**Maximum shift of a host atom and defect formation energy of tellurium interstitials**

What we had here were 8 tellurium interstitials, and for each of them we calculated the maximum shift of a host atom and defect formation energy with PBE+D3(BJ), using VASP.

```
crystal       crystal structure                             defect  max. shift of a host atom (Å)  defect formation energy (eV)
Pt3Te2Se4                 P-3m1  Te interstitial, cell of 37 atoms                            0.8                           3.2
ScSbTe2Se                   R3m  Te interstitial, cell of 36 atoms                            1.4                           2.3
Bi2Sb2Te3Se3                R3m  Te interstitial, cell of 31 atoms                            1.1                           2.2
Sb2TeSeS                    R3m  Te interstitial, cell of 36 atoms                            1.7                           2.0
BiSb3Te3Se3                 R3m  Te interstitial, cell of 31 atoms                            1.5                           1.9
BiSbTe2Se                    Cm  Te interstitial, cell of 31 atoms                            1.7                           1.5
BiSb3Te3S3                   Cm  Te interstitial, cell of 31 atoms                            1.5                           1.2
NiPtTe2                     R3m  Te interstitial, cell of 29 atoms                            2.3                           0.9
```

Of all the crystals, the Te interstitial in NiPtTe2 had the largest maximum shift of a host atom, 2.3 Å, and the Te interstitial in Pt3Te2Se4 had the smallest maximum shift of a host atom, 0.8 Å. There was a rough trend the other way round: a higher defect formation energy tended to come with a smaller maximum shift of a host atom. Take the Te interstitial in Sb2TeSeS and the Te interstitial in BiSb3Te3S3. The Te interstitial in Sb2TeSeS had a higher defect formation energy (2.0 eV vs. 1.2 eV) but a larger maximum shift of a host atom (1.7 Å vs. 1.5 Å), which went against the trend. The defects were neutral, and their energies were for atoms exchanged with the pure elements.